# Results on density of states near the Fermi level and surface energy for films that contain carbon

The following table gives calculated values for 7 films that contain carbon. The density of states near the Fermi level and surface energy were computed with PBE, and all runs were performed with VASP 6.6.1.

\begin{tabular}{lrrrr}
\hline
crystal & crystal structure & film & DOS within 0.2 eV of the Fermi level (states/eV per atom) & surface energy (J/m²) \\
\hline
Cr2CN(0001) & P-3m1 & 8.1 Å & 0.69 & 0.56 \\
NbC(110) & zinc blende & 10.3 Å & 0.47 & 1.94 \\
TiVC2(11-20) & R-3m & 7.5 Å & 0.36 & 3.20 \\
ZrHf2C3(001) & Immm & 14.9 Å & 0.32 & 3.57 \\
Si2GeC(11-20) & R3m & 6.8 Å & 0.28 & 0.55 \\
Zr2CN(110) & P4/mmm & 9.3 Å & 0.21 & 1.40 \\
SiC(010) & Cm & 4.2 Å & 0.19 & 1.40 \\
\hline
\end{tabular}

A comparison of density of states near the Fermi level and surface energy across the table reveals no clear trend. At the upper end of the range, ZrHf2C3(001) reaches a surface energy of 3.57 J/m². At the lower end stands Si2GeC(11-20), with 0.55 J/m².